### Volume per atom, bulk modulus and formation energy for a set of crystals that contain silicon

The table lists the volume per atom, bulk modulus and formation energy of 10 crystals that contain silicon. All values were calculated with PBEsol in the unnamed plane-wave code.

| crystal | structure | volume per atom (Å³) | bulk modulus (GPa) | formation energy (eV/atom) |
|---|---|---|---|---|
| Lu2Si2O7 | C2/m | 12.50 | 154 | −3.273 |
| Ca2SiO4 | P2_1/c | 13.32 | 93 | −3.139 |
| WSiO4 | Cmmm | 9.34 | 306 | −2.304 |
| TiPtSi | Pnma | 14.54 | 206 | −1.080 |
| Th2SiGe | Pmc2_1 | 24.19 | 99 | −0.739 |
| NiPt3Si4 | Pm | 14.14 | 194 | −0.698 |
| VMoSiGe3 | Cm | 14.15 | 173 | −0.301 |
| Nb5WSi4 | P4/mmm | 15.54 | 194 | −0.298 |
| Mg3ZnSi2 | Pn-3m | 19.91 | 60 | −0.065 |
| Si3P4 | P31c | 19.88 | 65 | −0.023 |

The formation energy of Si3P4 is −0.023 eV/atom, the highest in the table. The formation energy of Lu2Si2O7 is −3.273 eV/atom, the lowest. In most cases, a higher formation energy goes with a larger volume per atom. Nb5WSi4 and Th2SiGe go against this tendency. The formation energy of Nb5WSi4 is higher, −0.298 eV/atom against −0.739 eV/atom. Yet its volume per atom is smaller, 15.54 Å³ against 24.19 Å³. The mean formation energy is −2.905 eV/atom for the 3 crystals that contain oxygen. It is −0.458 eV/atom for the remaining crystals.